Calculations with VASP at the PBE+U level yielded the formation energy, volume per atom and maximum atomic spin moment reported below for 13 crystals of space group P6_3mc that contain oxygen. The mean atomic mass is not a calculated result but follows directly from the chemical formula.

```
crystal	formation energy (eV/atom)	volume per atom (Å³)	mean atomic mass (u)	max. spin moment of an atom (μB)
Cs6NiO4	-1.14	29.79	83.6	1.8
Rb6MnO4	-1.35	23.07	57.4	4.5
Rb6NiO4	-1.16	22.47	57.8	1.8
K6NiO4	-1.27	19.26	32.5	1.8
RbCrSe2O6	-1.73	16.93	39.1	2.9
KFeTe2O6	-1.69	16.66	44.6	4.3
RbVCd4O7	-1.57	15.45	53.7	0.0
Ba3Fe2WO9	-2.59	14.05	56.8	4.2
MgV3HgO8	-2.23	12.22	38.9	1.0
TaCr3Ag2O8	-2.04	12.14	48.6	3.0
Li2Mn3TeO8	-2.01	11.22	31.0	4.2
Ni3Cu2SbO8	-1.25	10.84	39.5	1.7
NaVBe4O7	-2.77	8.48	17.1	0.0
```

A higher formation energy is mostly found in crystals whose volume per atom is also larger. This trend does not hold for every pair, however. Of RbCrSe2O6 and Ni3Cu2SbO8, RbCrSe2O6 has the larger volume per atom (16.93 Å³ against 10.84 Å³), yet its formation energy (-1.73 eV/atom) is lower than that of Ni3Cu2SbO8 (-1.25 eV/atom). Of all entries, Cs6NiO4 shows the highest formation energy, -1.14 eV/atom, and NaVBe4O7 the lowest, -2.77 eV/atom.